## Minimum optical phonon frequency, transverse speed of sound and Young's modulus of crystals that contain silver

The table lists the minimum optical phonon frequency, transverse speed of sound and Young's modulus of 16 crystals that contain silver, calculated with MACE-MPA-0 in MACE.

```
crystal      structure  min. optical phonon at Γ (cm⁻¹)  transverse speed of sound (km/s)  Young's modulus (GPa)
SrCaAg4O4           C2                             40.6                             1.191                  22.15
CoAgAu2Sn4        P2/m                             20.6                             1.552                  64.08
AgTe3            Im-3m                             55.0                             1.661                  51.21
NiCuAgSn        P2_1/m                             50.8                             1.697                  74.05
In3NiAg           P3m1                             70.4                             1.709                  64.76
La2AgIrSb2         R3m                             43.9                             1.709                  63.74
AlAg3       Cu3Au type                             81.9                             1.746                  70.06
CuAgAsS3            Cc                             42.5                             1.826                  40.76
Cu2AgPt           P4mm                             83.1                             1.895                 120.11
CoCu2Ag           Cmmm                             66.6                             2.306                 129.49
Cu3AgRh2            Pm                             70.4                             2.343                 147.57
Mg2AlAgS4        I-42m                             59.0                             2.524                  49.96
Al8NiAgIr2        C222                             53.3                             2.557                 119.24
Ni3Ag             Cmmm                             64.8                             2.685                 176.90
AgRu3           P4/mmm                             86.9                             2.765                 226.87
FeCo2Ni4Ag        Pmm2                            114.6                             3.010                 211.32
```

The minimum optical phonon frequency ranges from 20.6 cm⁻¹ for CoAgAu2Sn4 to 114.6 cm⁻¹ for FeCo2Ni4Ag. As a rule, the Young's modulus is higher where the minimum optical phonon frequency is higher. AlAg3 runs against this tendency: its minimum optical phonon frequency is higher than that of Ni3Ag (81.9 cm⁻¹ against 64.8 cm⁻¹), yet its Young's modulus is lower (70.06 GPa against 176.90 GPa).